## Table of point defects in crystals that contain tellurium with their maximum gap near the Fermi level and maximum atomic spin moment

Calculations with HSEsol, run in VASP 6.6.1, provide the maximum gap near the Fermi level and maximum atomic spin moment of the 9 point defects in crystals that contain tellurium in the table below. A relaxation with PBE precedes these calculations and supplies the structures.

```
crystal      crystal structure                                      defect  max. gap near the Fermi level (eV)  max. spin moment of an atom (μB)
MnHgTe2                  P-4m2                  In-doped, cell of 32 atoms                                0.99                               4.4
CrSiTe3                      –  Cr-on-Si antisite, sheet, cell of 30 atoms                                0.65                               3.5
MgCdTe2                   P3m1                  Bi-doped, cell of 36 atoms                                1.00                               0.4
MgTe                  wurtzite                Mg vacancy, cell of 35 atoms                                2.42                               0.3
In2TeSe                      –                                25% P, sheet                                0.90                               0.2
Al3Ga2InTe6                  –         Ga vacancy, sheet, cell of 35 atoms                                2.10                               0.2
Bi2Te2S                      –  Te-on-Bi antisite, sheet, cell of 35 atoms                                1.00                               0.1
CaTe                 rock salt           Cu interstitial, cell of 33 atoms                                1.76                               0.0
Sb2TeSe2                     –           Cl-doped, sheet, cell of 35 atoms                                0.71                               0.0
```

The maximum gap near the Fermi level does not follow the maximum atomic spin moment in any clear way here. Of all entries, the Mg vacancy in MgTe has the largest maximum gap near the Fermi level, at 2.42 eV, and the Cr-on-Si antisite in CrSiTe3 the smallest maximum gap near the Fermi level, at 0.65 eV.